The table lists layer spacing, density of states near the Fermi level, mean nearest-neighbour distance and energy above the bulk for 9 sheets that contain titanium, calculated at the PBE+D3(BJ) level with VASP 6.6.1.

```
crystal	form	layer spacing (Å)	DOS within 0.2 eV of the Fermi level (states/eV per atom)	mean nearest-neighbour distance (Å)	energy above the bulk (J/m²)
ZrTiP2Cl2	2 layers	7.290	0.15	2.50	0.3
TiBrO	2 layers	8.002	0.52	2.18	0.4
TiPS3	2 layers	6.126	0.45	2.14	0.4
HfTiTe2Se2	2 layers	6.373	0.29	2.66	0.5
TiMoSe4	3 layers	6.268	0.56	2.53	0.6
TiWSe2S2	2 layers	6.082	0.44	2.45	0.6
TiSe2	2 layers	5.936	0.28	2.54	0.6
TiVTe4	2 layers	6.445	0.57	2.71	0.7
TiTe2	4 layers	6.421	0.49	2.75	0.7
```

Extremes of mean nearest-neighbour distance: TiTe2 at 2.75 Å and TiPS3 at 2.14 Å. A higher energy above the bulk tends to go with a larger mean nearest-neighbour distance. The trend does not hold for TiMoSe4 and HfTiTe2Se2: with a higher energy above the bulk (0.6 J/m² against 0.5 J/m²), TiMoSe4 has a smaller mean nearest-neighbour distance (2.53 Å against 2.66 Å).